### Volume per atom and band gap of crystals that contain lead

This table holds calculated volume per atom and band gap for 13 crystals that contain lead. The method was revPBE, and the program was GPAW. Mean atomic mass needs no calculation and is derived from the formula.

\begin{tabular}{lrrrr}
\hline
crystal & structure & volume per atom (Å³) & mean atomic mass (u) & band gap (eV) \\
\hline
PbTe & rock salt & 36.179 & 167.4 & 0.88 \\
TlPbI3 & cubic perovskite & 53.833 & 158.5 & 1.57 \\
Pb2TeSe & P3m1 & 42.483 & 155.2 & 1.29 \\
Pb4TeSe2S & I4/mmm & 31.451 & 143.3 & 0.36 \\
SnPbTeSe & R3m & 32.583 & 133.1 & 0.45 \\
Pb2SeS & P4/mmm & 29.250 & 131.4 & 0.45 \\
GePb2C & R3m & 26.582 & 124.8 & 0.00 \\
GePb3C2 & I-4m2 & 24.059 & 119.7 & 0.00 \\
MgPbTeSe & R3m & 28.779 & 109.5 & 0.63 \\
Y3PbC & Pm-3m & 24.118 & 97.2 & 0.00 \\
SnPbO3 & cubic perovskite & 14.201 & 74.8 & 0.98 \\
BaLaPbPO6 & F-43m & 14.262 & 61.0 & 2.72 \\
Sr2TiPbO6 & Fm-3m & 14.098 & 52.6 & 1.64 \\
\hline
\end{tabular}

The largest volume per atom is that of TlPbI3, at 53.833 Å³, and the smallest is that of Sr2TiPbO6, at 14.098 Å³. Broadly, volume per atom rises with mean atomic mass. An exception is PbTe. Its mean atomic mass, 167.4 u, is higher than that of TlPbI3, 158.5 u, but its volume per atom, 36.179 Å³, is smaller than the 53.833 Å³ of TlPbI3. Mean volume per atom: 14.187 Å³ for the 3 crystals that contain oxygen, 32.932 Å³ for the others.